Calculated maximum zone-centre phonon frequency without LO shift, volume per atom and band gap for crystals that contain oxygen

Listed here are 10 crystals that contain oxygen with their maximum zone-centre phonon frequency without LO shift, volume per atom and band gap, as calculated with vdW-DF-C09 in SIESTA 5.4.2. The column of mean atomic mass needs no calculation, since the formula fixes it.

```
crystal           max. phonon at Γ, no LO shift (cm⁻¹)  mean atomic mass (u)  volume per atom (Å³)  band gap (eV)
CoPtSeO (R3m)                                    617.6                    87                  13.7            0.0
Ba2PbO4 (I4/mmm)                                 588.5                    78                  17.9            1.1
CoPtO2 (R-3m)                                    705.9                    72                  10.2            0.0
PbTiO3 (P4mm)                                    570.8                    61                  12.3            1.7
AgIO4 (I-42m)                                    660.2                    50                  15.3            0.0
Sc3ZnO (Pm-3m)                                   531.1                    43                  16.0            0.0
MgZn2O3 (I-4m2)                                  599.4                    34                  12.0            1.5
TiO2 (Pbcn)                                      815.3                    27                  10.2            2.6
Si2CO6 (C2)                                     1135.1                    18                   9.9            6.1
Li2O (Pn-3m)                                     734.3                    10                  12.4            2.6
```

- On the whole, the maximum zone-centre phonon frequency without LO shift is lower where the volume per atom is larger.
- The maximum zone-centre phonon frequency without LO shift of AgIO4 is higher than that of PbTiO3 (660.2 cm⁻¹ against 570.8 cm⁻¹), even though AgIO4 has the larger volume per atom (15.3 Å³ against 12.3 Å³).
- No crystal here exceeds the maximum zone-centre phonon frequency without LO shift of Si2CO6, which is 1135.1 cm⁻¹, and none falls below that of Sc3ZnO, which is 531.1 cm⁻¹.